**The maximum zone-centre phonon frequency without LO shift, elastic constant C33, mean nearest-neighbour distance and elastic constant C11 of crystals that contain gallium**

The table lists the maximum zone-centre phonon frequency without LO shift, elastic constant C33, mean nearest-neighbour distance and elastic constant C11 of 9 crystals that contain gallium, calculated with r2SCAN in the unnamed code.

```
crystal    structure  max. phonon at Γ, no LO shift (cm⁻¹)  C33 (GPa)  mean nearest-neighbour distance (Å)  C11 (GPa)
Al3GaO6          R-3                                742.14        352                                1.858      461.0
AlGaBN3         P3m1                               1091.00        595                                1.733      316.8
AlGaTeO6     P-42_1m                                815.61        487                                1.912      304.1
Ba2GaSbO6     P4/mmm                                655.39        195                                2.140      290.9
GaInCu2O4      P-3m1                                739.52        428                                1.902      200.8
AlGa2AsP2       P3m1                                428.99        173                                2.380      162.9
AlGaIn2S6      P-6m2                                445.10        155                                2.442      123.1
AlGaBi2         P3m1                                289.20         95                                2.751       80.3
GaAgTe2        I-42d                                200.62         59                                2.679       62.7
```

A higher maximum zone-centre phonon frequency without LO shift mostly goes with a higher elastic constant C11. Compared with Al3GaO6, AlGaBN3 has a higher maximum zone-centre phonon frequency without LO shift, 1091.00 cm⁻¹ against 742.14 cm⁻¹, and nevertheless a lower elastic constant C11, 316.8 GPa against 461.0 GPa.

With similar maximum zone-centre phonon frequencies without LO shift of 742.14 cm⁻¹ and 739.52 cm⁻¹, Al3GaO6 and GaInCu2O4 still differ markedly in elastic constant C11: 461.0 GPa against 200.8 GPa. The highest elastic constant C11 belongs to Al3GaO6 (461.0 GPa), the lowest to GaAgTe2 (62.7 GPa). Crystals that contain oxygen, 4 in number, average 314.2 GPa in elastic constant C11, while the rest average 149.2 GPa.